### Calculated maximum gap near the Fermi level, distance to the site's neighbours and change in volume per atom for germanium-doped crystals that contain nitrogen

Here we turn to 8 germanium-doped crystals that contain nitrogen. Their maximum gap near the Fermi level, distance to the site's neighbours and change in volume per atom, as calculated with PBE in the unnamed code, are listed in the table that follows.

<table>
<tr><th>crystal</th><th>crystal structure</th><th>defect</th><th>max. gap near the Fermi level (eV)</th><th>mean distance to neighbours (Å)</th><th>change in volume (%)</th></tr>
<tr><td>Al3GaIn2N6</td><td>P3m1</td><td>Ge-doped, cell of 36 atoms</td><td>0.27</td><td>2.442</td><td>4.7</td></tr>
<tr><td>Y2ScInN4</td><td>I-4m2</td><td>Ge-doped, cell of 32 atoms</td><td>0.38</td><td>2.365</td><td>0.1</td></tr>
<tr><td>Sc3InN4</td><td>P4/mmm</td><td>Ge-doped, cell of 32 atoms</td><td>0.40</td><td>2.175</td><td>-1.6</td></tr>
<tr><td>Al2Ga3In3N8</td><td>Cm</td><td>Ge-doped, cell of 32 atoms</td><td>0.56</td><td>1.975</td><td>1.2</td></tr>
<tr><td>InAlN2</td><td>P3m1</td><td>Ge-doped, +1.5% biaxial strain in the (0001) plane, cell of 36 atoms</td><td>0.99</td><td>1.917</td><td>-0.8</td></tr>
<tr><td>AlGa5N6</td><td>P3m1</td><td>Ge-doped, cell of 48 atoms</td><td>1.77</td><td>1.932</td><td>0.8</td></tr>
<tr><td>GaAlN2</td><td>P3m1</td><td>Ge-doped, cell of 32 atoms</td><td>2.11</td><td>1.986</td><td>1.8</td></tr>
<tr><td>AlGa2N3</td><td>R3</td><td>Ge-doped, cell of 48 atoms</td><td>2.25</td><td>1.934</td><td>0.9</td></tr>
</table>

We can see a general tendency here: where the distance to the site's neighbours is larger, the maximum gap near the Fermi level is mostly smaller. Looking closely, Ge-doped GaAlN2 and Ge-doped InAlN2 do not fit the pattern. The distance to the site's neighbours is 1.986 Å for Ge-doped GaAlN2 and 1.917 Å for Ge-doped InAlN2, while the maximum gap near the Fermi level is 2.11 eV for Ge-doped GaAlN2 and 0.99 eV for Ge-doped InAlN2, so the maximum gap near the Fermi level of Ge-doped GaAlN2 is larger. Although the distance to the site's neighbours of Ge-doped InAlN2, 1.917 Å, is close to that of Ge-doped AlGa2N3, 1.934 Å, the maximum gap near the Fermi level of the two is clearly different: 0.99 eV against 2.25 eV.